Calculated values of band gap and density for crystals that contain selenium

The table lists 14 crystals that contain selenium together with their band gap and density, calculated with AM05 in SIESTA.

| crystal | structure | band gap (eV) | density (g/cm³) |
|---|---|---|---|
| Na2Se | Pn-3m | 1.61 | 1.679 |
| Mg4Se3S | P3m1 | 2.76 | 2.923 |
| CaSeO4 | I4_1/a | 2.79 | 4.021 |
| Zn3Be2Se2S3 | R3m | 2.29 | 4.229 |
| InCuSeS | I2_12_12_1 | 0.00 | 5.219 |
| CuSbSe2 | P3m1 | 0.00 | 5.522 |
| Zn4Se3O | P-43m | 0.57 | 5.529 |
| Li2NbBiSe6 | R-3 | 0.00 | 5.553 |
| InCuSe2 | I-42d | 0.00 | 5.594 |
| Cd4Te3Se | R3m | 0.45 | 5.783 |
| In4SeSO4 | P-6m2 | 0.00 | 6.756 |
| ZnPbSe2 | R-3m | 0.00 | 7.576 |
| Au2GeSe3 | Imm2 | 0.00 | 7.626 |
| NiBiSe | P2_13 | 0.00 | 9.681 |

Of all crystals listed, NiBiSe has the highest density (9.681 g/cm³) and Na2Se the lowest (1.679 g/cm³). Crystals with a higher density tend to have a smaller band gap. An exception is Cd4Te3Se compared with InCuSeS. Although Cd4Te3Se has the higher density, 5.783 g/cm³ against 5.219 g/cm³, its band gap of 0.45 eV is larger than the 0.00 eV of InCuSeS.